**Calculated values: band gap and mean nearest-neighbour distance of single layers**

Calculation setup: r2SCAN, code VASP 6.6.1. The table gives band gap and mean nearest-neighbour distance for 11 single layers.

| crystal | band gap (eV) | mean nearest-neighbour distance (Å) |
|---|---|---|
| NbWSe4 | 0.00 | 2.5489 |
| V2Br3F3 | 0.00 | 2.1926 |
| VWTe4 | 0.00 | 2.7157 |
| Ta2Sn2Se7S | 0.00 | 2.5806 |
| GeSn2TeSe5 | 0.00 | 2.6638 |
| Y6I5Cl | 0.00 | 2.9979 |
| V3Ga2InGe3C3 | 0.00 | 2.2590 |
| MgSi12 | 0.00 | 2.2990 |
| ZrSn3Se8 | 0.56 | 2.7136 |
| BiAsTe2Se | 0.88 | 2.8287 |
| In2Si2Te5S | 1.10 | 2.4697 |

Mean nearest-neighbour distance and band gap show no clear relation in this table. The largest mean nearest-neighbour distance in the table belongs to Y6I5Cl (2.9979 Å), the smallest to V2Br3F3 (2.1926 Å).